The calculations covered 8 crystals that contain indium. They were done in VASP with PBE+D3(BJ). The table records the formation energy, volume per atom and density for each.

```
crystal             formation energy (eV/atom)  volume per atom (Å³)  density (g/cm³)
Ga7InSe4S4 (Cm)                        -0.6078                23.625            4.599
Al3In3Sb2N4 (P3m1)                     -0.5382                16.870            5.946
In2SeS (P-6m2)                         -0.5259                27.914            5.066
In4P3Cl3 (P-1)                         -0.4199                24.536            4.457
AlIn2N3 (P3m1)                         -0.1996                12.871            6.421
InSbTe3 (R3m)                          -0.1850                30.846            6.669
InAs (NiAs type)                       -0.0119                23.108            6.817
GaIn5Bi5P (Pmm2)                        0.0400                27.689            8.594
```

We saw a tendency in the table. Where the formation energy was higher, the density was mostly higher too. The tendency failed for In4P3Cl3 and Al3In3Sb2N4. In4P3Cl3 had a higher formation energy (-0.4199 eV/atom against -0.5382 eV/atom). But its density of 4.457 g/cm³ was lower than the 5.946 g/cm³ of Al3In3Sb2N4. GaIn5Bi5P had the highest density in the table, 8.594 g/cm³. In4P3Cl3 had the lowest, 4.457 g/cm³.